### Point defects in crystals that contain nitrogen: maximum shift of a host atom, defect formation energy and outward shift of the neighbours

The 8 point defects in crystals that contain nitrogen in the table below were treated with LDA in Quantum ESPRESSO, and their calculated maximum shift of a host atom, defect formation energy and outward shift of the neighbours are listed.

```
crystal,crystal structure,defect,max. shift of a host atom (Å),defect formation energy (eV),mean outward shift of neighbours (Å)
GaAl3N4,P3m1,"Al vacancy (site 2 of 3), cell of 31 atoms",0.2,9.982,0.22
ScAlN2,P-6m2,"Sc vacancy, cell of 47 atoms",0.3,9.797,0.05
Si2GeN4,P2_1/m,"N vacancy (site 2 of 4), cell of 27 atoms",0.3,5.068,-0.11
SrZrN2,R-3m,"Sr vacancy, cell of 27 atoms",0.1,4.802,0.10
ScAlInN3,P3m1,"In-on-Al antisite, cell of 24 atoms",0.1,3.312,0.10
GaIn3N4,P6_3mc,"In-on-Ga antisite, cell of 32 atoms",0.2,1.314,0.15
CrN,rock salt,"Cr vacancy, cell of 31 atoms",0.1,0.901,0.03
Ti4CN3,Pmmm,"N-on-C antisite, cell of 32 atoms",0.0,-2.398,0.01
```

Of the crystals considered, the Al vacancy in GaAl3N4 has the highest defect formation energy, at 9.982 eV, whereas the N-on-C antisite in Ti4CN3, at -2.398 eV, has the lowest. A higher defect formation energy is, on the whole, accompanied by a larger maximum shift of a host atom.

The comparison of the Al vacancy in GaAl3N4 with the N vacancy in Si2GeN4 runs counter to this trend. Although the Al vacancy in GaAl3N4 has the higher defect formation energy of the two (9.982 eV against 5.068 eV), its maximum shift of a host atom is smaller (0.2 Å against 0.3 Å). The mean defect formation energy is 7.697 eV for the 3 crystals that contain aluminium and 1.937 eV for those that do not.

In each case the defect carries no charge, and the energy is referenced to exchange of atoms with the pure elements.